Computed density of states near the Fermi level and minimum optical phonon frequency for crystals of three elements

The table lists 7 crystals of three elements with their density of states near the Fermi level and minimum optical phonon frequency. All values come from PBE calculations run in GPAW.

| crystal | structure | DOS within 0.2 eV of the Fermi level (states/eV per atom) | min. optical phonon at Γ (cm⁻¹) |
|---|---|---|---|
| TiTaW2 | Pmmm | 1.23 | 122 |
| ZrMoTe8 | P422 | 0.32 | 58 |
| Sb2AsP | P-4m2 | 0.40 | 28 |
| NaYBi | I4/mmm | 0.45 | 45 |
| YInAu2 | Heusler | 0.42 | 67 |
| Zn2NiHg | P4/mmm | 0.37 | 21 |
| Al2CoAg | Heusler | 0.59 | 123 |

Put the minimum optical phonon frequency next to the density of states near the Fermi level. Where the minimum optical phonon frequency is higher, the density of states near the Fermi level is mostly higher as well. Compare ZrMoTe8 with Sb2AsP. The minimum optical phonon frequency is 58 cm⁻¹ for ZrMoTe8 and 28 cm⁻¹ for Sb2AsP. The density of states near the Fermi level is 0.32 states/eV per atom for ZrMoTe8 and 0.40 states/eV per atom for Sb2AsP. So here the trend breaks, since the density of states near the Fermi level of ZrMoTe8 is lower. TiTaW2 and Al2CoAg almost match in minimum optical phonon frequency: 122 cm⁻¹ against 123 cm⁻¹. In density of states near the Fermi level they differ clearly: 1.23 states/eV per atom against 0.59 states/eV per atom.